# Results for crystals that contain oxygen: band gap, maximum zone-centre phonon frequency without LO shift and density

Calculated values of band gap, maximum zone-centre phonon frequency without LO shift and density are reported here for 9 crystals that contain oxygen. All calculations used LDA as implemented in CP2K.

```
crystal                    band gap (eV)  max. phonon at Γ, no LO shift (cm⁻¹)  density (g/cm³)
Sn2CO6 (C2)                        1.855                                1059.5              5.4
AlCuO2 (P4mm)                      0.000                                 844.9              5.1
GeO2 (P4_2/mnm)                    1.980                                 837.5              6.4
LaTi2CuO6 (P4/mmm)                 0.958                                 818.4              5.9
KTl2AsO4 (I-42m)                   0.198                                 734.9              6.7
LaAlO3 (cubic perovskite)          3.263                                 683.7              6.8
GaInO3 (P6_3/mmc)                  1.528                                 672.8              6.8
SnPbO3 (Amm2)                      1.106                                 649.2              9.3
PbTiO3 (cubic perovskite)          1.467                                 518.3              8.6
```

Of all entries, Sn2CO6 shows the highest maximum zone-centre phonon frequency without LO shift (1059.5 cm⁻¹) and PbTiO3 the lowest (518.3 cm⁻¹). Maximum zone-centre phonon frequency without LO shift and density tend to move in opposite directions here. Crystals with a higher maximum zone-centre phonon frequency without LO shift mostly show a lower density. Sn2CO6 and AlCuO2 do not follow this tendency. Sn2CO6 has the higher maximum zone-centre phonon frequency without LO shift (1059.5 cm⁻¹ against 844.9 cm⁻¹), but its density is higher (5.4 g/cm³ against 5.1 g/cm³). Volumes from LDA usually come out slightly smaller than measured ones, which makes the densities slightly too high.